## Minimum direct gaps of crystals of space group Cm

Below are the minimum direct gaps of 11 crystals of space group Cm. None of these numbers are measured. They come from LDA calculations done in GPAW. Before these calculations, the structures had been relaxed with a different method, PBE+D3(BJ). The mean atomic mass is listed for reference. It is fixed by the formula rather than computed.

```json
[
  {"crystal": "MgPbBr2Cl2", "minimum direct gap (eV)": 3.452, "mean atomic mass (u)": 77},
  {"crystal": "Al6Se5S", "minimum direct gap (eV)": 1.504, "mean atomic mass (u)": 49},
  {"crystal": "Mo4SeS7", "minimum direct gap (eV)": 1.369, "mean atomic mass (u)": 57},
  {"crystal": "MoSeS", "minimum direct gap (eV)": 1.116, "mean atomic mass (u)": 69},
  {"crystal": "Mo4Se7S", "minimum direct gap (eV)": 1.101, "mean atomic mass (u)": 81},
  {"crystal": "MoTeS", "minimum direct gap (eV)": 0.970, "mean atomic mass (u)": 85},
  {"crystal": "Ga3Se2S", "minimum direct gap (eV)": 0.831, "mean atomic mass (u)": 67},
  {"crystal": "Ga6Se5S", "minimum direct gap (eV)": 0.702, "mean atomic mass (u)": 70},
  {"crystal": "ZrHf2Se4S2", "minimum direct gap (eV)": 0.482, "mean atomic mass (u)": 92},
  {"crystal": "In6Se5S", "minimum direct gap (eV)": 0.196, "mean atomic mass (u)": 93},
  {"crystal": "Bi2Sb2Te3Se3", "minimum direct gap (eV)": 0.171, "mean atomic mass (u)": 128}
]
```

Of all the entries, MgPbBr2Cl2 comes out with the largest minimum direct gap (3.452 eV) and Bi2Sb2Te3Se3 with the smallest (0.171 eV). If you compare mean atomic masses and minimum direct gaps, the crystals with the higher mean atomic masses mostly have the smaller minimum direct gaps.

The trend does not hold everywhere. MgPbBr2Cl2 has a higher mean atomic mass than Ga3Se2S (77 u vs. 67 u), and still its minimum direct gap (3.452 eV) is larger than that of Ga3Se2S (0.831 eV). The minimum direct gap decreases step by step along Al6Se5S 1.504 eV, Ga6Se5S 0.702 eV, In6Se5S 0.196 eV, where one element goes down the group.